### Results for crystals that contain germanium: elastic constant C11 and maximum zone-centre phonon frequency without LO shift

This table gives computed elastic constant C11 and maximum zone-centre phonon frequency without LO shift for 8 crystals that contain germanium. The calculations used PBE as implemented in CP2K 2026.2.

| crystal | structure | C11 (GPa) | max. phonon at Γ, no LO shift (cm⁻¹) |
|---|---|---|---|
| GePb2C | P3m1 | 71.87 | 420 |
| TiNiGe | half-Heusler | 236.94 | 274 |
| NbGe2 | I4/mmm | 218.19 | 209 |
| SiGe7Sn2 | R3m | 104.85 | 361 |
| GePb2C | P-4m2 | 60.47 | 409 |
| LuCo2SiGe | I4mm | 230.56 | 407 |
| Ca3GeAs | Pm-3m | 76.20 | 306 |
| HfGeO4 | P-4m2 | 239.48 | 694 |

The table gives no clear link between the maximum zone-centre phonon frequency without LO shift and the elastic constant C11. The maximum zone-centre phonon frequency without LO shift spans from 209 cm⁻¹ for NbGe2 to 694 cm⁻¹ for HfGeO4. The maximum zone-centre phonon frequency without LO shift barely separates GePb2C (P-4m2) (409 cm⁻¹) from LuCo2SiGe (407 cm⁻¹). The elastic constant C11 does, with 60.47 GPa against 230.56 GPa.